**Change in volume per atom, substitution energy and distance to the site's neighbours in a set of phosphorus-doped crystals that contain tellurium**

Using MACE 0.3.16 with MACE-MPA-0, the change in volume per atom, substitution energy and distance to the site's neighbours of 10 phosphorus-doped crystals that contain tellurium were calculated, and they are listed in the following table.

| crystal | crystal structure | defect | change in volume (%) | substitution energy (eV) | mean distance to neighbours (Å) |
|---|---|---|---|---|---|
| Li3SbTe4 | P-43m | P-doped, cell of 32 atoms | -2.386 | 1.532 | 2.53 |
| Zn2Cd2TeSe3 | Pmm2 | P-doped, cell of 32 atoms | -0.910 | 1.122 | 2.41 |
| PbTe | rock salt | P-doped, cell of 32 atoms | -1.124 | 1.602 | 3.05 |
| Ga2Ag2Te3S | C2 | P-doped, cell of 32 atoms | -2.213 | 0.680 | 2.42 |
| Cd3Hg3Te4S2 | Pm | P-doped, cell of 24 atoms | -3.051 | 0.916 | 2.51 |
| BeTe | zinc blende | P-doped, cell of 54 atoms | -0.853 | 0.433 | 2.20 |
| Cd5Te4Se | Cm | P-doped, cell of 30 atoms | -2.329 | 0.864 | 2.53 |
| Sn3Te2Se | P-3m1 | P-doped, cell of 24 atoms | -1.740 | 1.094 | 2.90 |
| K5Te3 | I4/m | P-doped, cell of 32 atoms | -0.875 | 2.855 | 3.61 |
| Zn2Cd2Te3Se | R3m | P-doped, cell of 32 atoms | -0.685 | 1.220 | 2.53 |

The substitution energy and the distance to the site's neighbours tend to rise together: a higher substitution energy usually goes with a larger distance to the site's neighbours. Compared with P-doped Cd5Te4Se, P-doped Zn2Cd2TeSe3 has a higher substitution energy (1.122 eV against 0.864 eV) but a smaller distance to the site's neighbours (2.41 Å against 2.53 Å), which runs against the trend. Among these crystals, the distance to the site's neighbours is largest for P-doped K5Te3 (3.61 Å) and smallest for P-doped BeTe (2.20 Å).

Each defect is neutral, and its energy is calculated for atoms exchanged with the pure elements.